Here we turn to 16 crystals of two elements. Their volume per atom, maximum zone-centre phonon frequency without LO shift and minimum optical phonon frequency, as calculated with PBE+D3 in CP2K 2026.2, are listed in the table that follows.

| crystal | volume per atom (Å³) | max. phonon at Γ, no LO shift (cm⁻¹) | min. optical phonon at Γ (cm⁻¹) |
|---|---|---|---|
| Ba2O3 (I4_1md) | 19.65 | 845.25 | 43.37 |
| SnO2 (rutile) | 12.63 | 699.88 | 87.05 |
| LuF3 (P-3m1) | 14.18 | 432.24 | 130.11 |
| Li3Au (Fm-3m) | 14.14 | 415.70 | 204.38 |
| Li2S (antifluorite) | 14.71 | 414.43 | 353.01 |
| Li3Ga (Fm-3m) | 15.40 | 404.48 | 210.17 |
| LiCl (wurtzite) | 20.09 | 390.64 | 71.57 |
| Li3Ag (Fm-3m) | 15.44 | 386.82 | 187.14 |
| Li2Se (antifluorite) | 17.03 | 377.12 | 299.20 |
| LiBr (wurtzite) | 24.23 | 357.56 | 42.67 |
| Li2Te (antifluorite) | 22.03 | 327.32 | 267.86 |
| CdS (wurtzite) | 25.62 | 291.39 | 37.95 |
| Bi2S3 (R-3m) | 26.06 | 263.10 | 43.37 |
| CdTe (wurtzite) | 35.35 | 145.99 | 21.22 |
| HgTe (wurtzite) | 35.77 | 136.22 | 11.80 |
| AgSb (WC type) | 23.09 | 129.90 | 52.88 |

- We can see a general tendency here: where the maximum zone-centre phonon frequency without LO shift is higher, the volume per atom is mostly smaller.
- Looking closely, Ba2O3 and Li2S do not fit the pattern. The maximum zone-centre phonon frequency without LO shift is 845.25 cm⁻¹ for Ba2O3 and 414.43 cm⁻¹ for Li2S, while the volume per atom is 19.65 Å³ for Ba2O3 and 14.71 Å³ for Li2S, so the volume per atom of Ba2O3 is larger.
- Another case of this kind is Bi2S3 set beside AgSb: the maximum zone-centre phonon frequency without LO shift of Bi2S3 is higher (263.10 cm⁻¹ versus 129.90 cm⁻¹), whereas its volume per atom is larger, 26.06 Å³ against 23.09 Å³ for AgSb.
- In the table, HgTe has the largest volume per atom and SnO2 the smallest, with values of 35.77 Å³ and 12.63 Å³ respectively.